# Band gap, surface energy, ionisation energy and electron affinity of films with (11-20) faces that contain carbon

This table holds 14 films with (11-20) faces that contain carbon. Each row gives the band gap, surface energy, ionisation energy and electron affinity, calculated with PBE in VASP 6.6.1.

\begin{tabular}{lrrrrrr}
\hline
crystal & crystal structure & film & band gap (eV) & surface energy (J/m²) & ionisation energy (eV) & electron affinity (eV) \\
\hline
Rb2PdC2(11-20) & P-3m1 & 5.5 Å & 0.8 & 0.201 & 1.538 & 0.71 \\
SrHfCO(11-20) & R3m & 5.2 Å & 0.4 & 1.546 & 2.827 & 2.44 \\
Sc2SeC(11-20) & P3m1 & 7.6 Å & 1.2 & 0.598 & 3.840 & 2.63 \\
TaGaC2(11-20) & R3m & 3.4 Å & 0.8 & 1.708 & 4.209 & 3.39 \\
GePb3C2(11-20) & P3m1 & 6.0 Å & 0.2 & -0.353 & 3.689 & 3.48 \\
TiSiC2(11-20) & P3m1 & 8.0 Å & 0.8 & 1.925 & 4.398 & 3.62 \\
Al2CS(11-20) & R3m & 13.8 Å & 0.9 & 1.136 & 4.722 & 3.86 \\
GePb2C(11-20) & R3m & 4.1 Å & 0.5 & 0.360 & 4.395 & 3.93 \\
Si3PbC4(11-20) & P3m1 & 6.5 Å & 0.4 & 0.963 & 4.364 & 4.00 \\
GeSn3C2(11-20) & P3m1 & 7.6 Å & 0.3 & 0.710 & 4.402 & 4.09 \\
GeSn4C3(11-20) & P3m1 & 3.8 Å & 0.6 & 0.657 & 4.758 & 4.13 \\
Ge4SnC(11-20) & P3m1 & 3.9 Å & 0.3 & 0.286 & 4.497 & 4.22 \\
Ga2CS(11-20) & R3m & 8.8 Å & 0.7 & 0.943 & 4.970 & 4.29 \\
Si3SnC4(11-20) & R3m & 6.4 Å & 0.5 & 2.074 & 5.200 & 4.69 \\
\hline
\end{tabular}

The ionisation energy and the electron affinity tend to rise together. A higher ionisation energy usually goes with a larger electron affinity. An exception is TiSiC2(11-20) against Si3PbC4(11-20): TiSiC2(11-20) has the higher ionisation energy of the two (4.398 eV against 4.364 eV), yet its electron affinity of 3.62 eV is smaller than that of Si3PbC4(11-20) (4.00 eV). The mean electron affinity is 4.28 eV for the 4 crystals that contain tin and 3.23 eV for all others.